Calculated values of surface energy and mean nearest-neighbour distance for 11 films that contain molybdenum are given below. All runs used PET-MAD-S 1.6 in UPET 0.3.1.

| crystal | crystal structure | film | surface energy (J/m²) | mean nearest-neighbour distance (Å) |
|---|---|---|---|---|
| WMoC2(11-20) | P-6m2 | 4.3 Å | 3.77 | 2.08 |
| W2Mo(110) | Cmme | 3.8 Å | 3.47 | 2.46 |
| W3Mo(010) | Immm | 4.5 Å | 3.33 | 2.60 |
| W2Mo3(100) | C2/m | 12.8 Å | 3.28 | 2.63 |
| WMoSi4(100) | P4/nmm | 4.8 Å | 2.78 | 2.50 |
| PtMo(100) | Pmma | 6.7 Å | 2.58 | 2.68 |
| NbAlMo(11-20) | P3m1 | 6.8 Å | 2.43 | 2.65 |
| MoSi2(001) | I4/mmm | 7.8 Å | 2.08 | 2.52 |
| MoSiC2(11-20) | P3m1 | 4.7 Å | 1.97 | 1.86 |
| MoGe2(010) | Pnma | 6.9 Å | 1.86 | 2.54 |
| MoN(10-10) | NiAs type | 5.0 Å | 0.72 | 2.06 |

The mean nearest-neighbour distance was largest for PtMo(100) (2.68 Å) and smallest for MoSiC2(11-20) (1.86 Å). In this table, knowing the surface energy of a crystal said little about its mean nearest-neighbour distance.